The table holds the maximum gap near the Fermi level and maximum atomic spin moment of 8 point defects in crystals that contain silicon. All values are my own calculations with PBE+D3(BJ), run in Quantum ESPRESSO 7.5. The geometries come from an earlier relaxation with PBE.

| crystal | crystal structure | defect | max. gap near the Fermi level (eV) | max. spin moment of an atom (μB) |
|---|---|---|---|---|
| SiGeO4 | I-4 | Sb-doped, cell of 30 atoms | 2.399 | 0.12 |
| Si2GeN4 | I-42d | N interstitial, cell of 29 atoms | 1.127 | 0.22 |
| SiS2 | I-42d | 6.25% As | 1.814 | 0.31 |
| Si3N4 | P6_3/m | C-doped, cell of 42 atoms | 2.660 | 0.38 |
| SiC | P6_3mc | 16.7% Sb | 0.536 | 0.40 |
| SiO2 | P6_322 | Cu interstitial, cell of 37 atoms | 1.718 | 0.42 |
| Si3Ge3N8 | R3 | C-doped, cell of 28 atoms | 1.407 | 0.42 |
| Si5GeN8 | I-4 | Si vacancy (site 2 of 2), cell of 27 atoms | 2.252 | 0.42 |

In this set the maximum gap near the Fermi level does not follow the maximum atomic spin moment in any clear way.